# Minimum direct gaps of crystals of three elements

The table gives minimum direct gaps for 10 crystals of three elements, calculated with vdW-DF in SIESTA. Relaxation of the structures was done earlier, with r2SCAN. The mean atomic masses are fixed by the formulas and were not calculated.

<table>
<tr><th>crystal</th><th>minimum direct gap (eV)</th><th>mean atomic mass (u)</th></tr>
<tr><td>Si14GeSn (P-4m2)</td><td>0.50</td><td>37</td></tr>
<tr><td>GaIn3P4 (Cm)</td><td>0.73</td><td>67</td></tr>
<tr><td>LaTaO4 (C2/c)</td><td>4.30</td><td>64</td></tr>
<tr><td>ScInO3 (R32)</td><td>3.32</td><td>42</td></tr>
<tr><td>Si14GeC (P-4m2)</td><td>0.36</td><td>30</td></tr>
<tr><td>La3AlO6 (Amm2)</td><td>3.12</td><td>54</td></tr>
<tr><td>ScInO3 (R3c)</td><td>3.01</td><td>42</td></tr>
<tr><td>LaNbS4 (C2/c)</td><td>0.63</td><td>60</td></tr>
<tr><td>Rb3SiH7 (P4/mbm)</td><td>3.37</td><td>27</td></tr>
<tr><td>GaInO3 (R32)</td><td>2.04</td><td>47</td></tr>
</table>

In these data, minimum direct gap does not follow mean atomic mass in any clear way. The minimum direct gap is largest for LaTaO4 and smallest for Si14GeC.